Table contents: densities of states near the Fermi level of 12 crystals that contain selenium, from r2SCAN+rVV10 calculations performed with VASP. All structures had been relaxed with PBE+D3(BJ) prior to these calculations. The mean atomic mass is not a calculated quantity. It follows directly from the chemical formula.

```
crystal    structure  DOS within 0.2 eV of the Fermi level (states/eV per atom)  mean atomic mass (u)
PtSnSe2S2       C2/m                                                      0.039                 89.31
Pt3Se5S           Cm                                                      0.162                112.46
TiVSeS3         P3m1                                                      0.162                 45.66
TiPt2Se6       P-3m1                                                      0.224                101.32
Pt3Te2Se4       P3m1                                                      0.275                128.48
Ga2Te2Se        R-3m                                                      0.314                 94.72
HfTaSe2S2       P3m1                                                      0.358                 96.92
SnTeSe          P3m1                                                      0.367                108.43
Sb2Se         P4/nmm                                                      0.391                107.50
ReMoSe2S2       P3m1                                                      0.470                 84.04
VBiSe4          P2/m                                                      0.578                 95.97
PtReSe2S2       P3m1                                                      0.757                100.56
```

- The data give no consistent trend linking density of states near the Fermi level to mean atomic mass.
- TiPt2Se6 and PtReSe2S2 have nearly equal mean atomic mass (101.32 u and 100.56 u) but clearly different density of states near the Fermi level (0.224 states/eV per atom and 0.757 states/eV per atom).
- Among the listed crystals, density of states near the Fermi level is highest for PtReSe2S2 (0.757 states/eV per atom) and lowest for PtSnSe2S2 (0.039 states/eV per atom).